### Table of computed band gap, volume per atom and effective hole mass for crystals that contain strontium

For 12 crystals that contain strontium, the band gap, volume per atom and effective hole mass given here were obtained from calculations with r2SCAN, performed in the unnamed code.

```
crystal         structure  band gap (eV)  volume per atom (Å³)  hole mass (mₑ)
SrMgC4               Cmmm            2.3                  17.0           1.364
SrHgO2               Pnma            0.8                  15.8           0.690
SrAlGaS4           P4/nbm            3.1                  23.8           0.905
SrMgO4             P2_1/c            3.3                  12.0           2.492
Sr4Hf3O10          I4/mmm            4.3                  14.5           1.429
BaSr4Ta2Nb2O15       P3m1            3.7                  13.6           1.480
Sr5TeSe4             I4/m            2.5                  32.2           0.458
Sr3P2O8              R-3m            6.5                  12.8           2.099
SrZrAg2S4            Cmm2            1.1                  22.2           0.803
SrAlGaSe4          P4/nbm            2.3                  27.1           0.739
Ba4SrO5              I4/m            2.5                  20.5           0.998
Cs3SrPb2Cl9         P-3m1            3.8                  36.6           0.606
```

The largest volume per atom in the table belongs to Cs3SrPb2Cl9, with 36.6 Å³. The smallest volume per atom is that of SrMgO4, with 12.0 Å³. The table shows a tendency for the volume per atom to decrease as the effective hole mass increases, such that crystals with a larger effective hole mass mostly have a smaller volume per atom. One deviation concerns SrAlGaS4 and SrHgO2. The effective hole mass is larger for SrAlGaS4, at 0.905 mₑ against 0.690 mₑ, but the volume per atom of SrAlGaS4, 23.8 Å³, is larger than that of SrHgO2, 15.8 Å³. The 6 crystals that contain oxygen have a mean volume per atom of 14.9 Å³, while the remaining crystals have a mean of 26.5 Å³.